**Results for crystals that contain indium: transverse speed of sound and bulk modulus**

For 15 crystals that contain indium, the transverse speed of sound and bulk modulus were calculated with PET-MAD-S 1.6+D3(BJ) using UPET. The results are given in the table below.

```
crystal	structure	transverse speed of sound (km/s)	bulk modulus (GPa)
AlGa3In3P7	R3m	3.0	74.4
Sc4AlIn3N8	Cm	4.8	208.8
Ga2In3Sb5	Cm	2.0	45.8
Al2Ga3InN6	P1	4.4	190.3
ScInN2	R-3m	4.2	200.6
AlGa3In2As5P	P1	2.7	65.2
NaIn2AgS4	C2/m	2.1	63.0
YScInN3	Pmmm	4.3	184.3
Al2In2SbAsP2	Pmm2	2.7	64.3
In2SbP	P-4m2	2.1	54.4
AlIn4As5	R3m	2.2	60.7
YGaIn2N4	Cm	2.8	137.3
Al5InP6	C222	3.9	79.2
GaIn3P4	P-43m	2.7	70.2
Ga3In3WO12	R3	2.7	166.8
```

When the crystals were compared pairwise, the one with the higher bulk modulus usually also had the higher transverse speed of sound. Compared with AlGa3In3P7, Ga3In3WO12 had a higher bulk modulus (166.8 GPa against 74.4 GPa) but a lower transverse speed of sound (2.7 km/s against 3.0 km/s), contrary to the trend.

The mean transverse speed of sound was 4.4 km/s among the 3 crystals that contain scandium and 2.8 km/s among those that did not. The transverse speed of sound was highest for Sc4AlIn3N8 (4.8 km/s) and lowest for Ga2In3Sb5 (2.0 km/s).

Whether all of these crystals can actually be made was not addressed by the calculations, and some of them exist only on paper.